## Computed formation energy, mean nearest-neighbour distance and density for selected crystals of space group R3m that contain arsenic

We calculated the formation energy, mean nearest-neighbour distance and density for 8 crystals of space group R3m that contain arsenic with HSE06 in the unnamed code. The results are given in the table.

```
crystal        formation energy (eV/atom)  mean nearest-neighbour distance (Å)  density (g/cm³)
B5As2PN2                          −0.0382                                 1.76              4.4
Ga3InBAs5                         −0.1959                                 2.37              5.3
Cu3AsSeS3                         −0.2595                                 2.27              4.8
CuGeAsS                           −0.2934                                 2.29              5.0
ZnTlAsSe                          −0.3351                                 2.53              6.5
ZnInAsTe                          −0.4763                                 2.55              5.5
AlGa3Cd4As4S4                     −0.6443                                 2.42              4.8
Al3GaCd4As4S4                     −0.7075                                 2.41              4.5
```

- The table showed a tendency for the formation energy to be lower in crystals whose mean nearest-neighbour distance was larger.
- This did not hold for ZnTlAsSe and Al3GaCd4As4S4. Although the mean nearest-neighbour distance was larger for ZnTlAsSe (2.53 Å) than for Al3GaCd4As4S4 (2.41 Å), the formation energy of ZnTlAsSe (−0.3351 eV/atom) was higher than that of Al3GaCd4As4S4 (−0.7075 eV/atom).
- The mean nearest-neighbour distance was largest for ZnInAsTe and smallest for B5As2PN2, with values of 2.55 Å and 1.76 Å.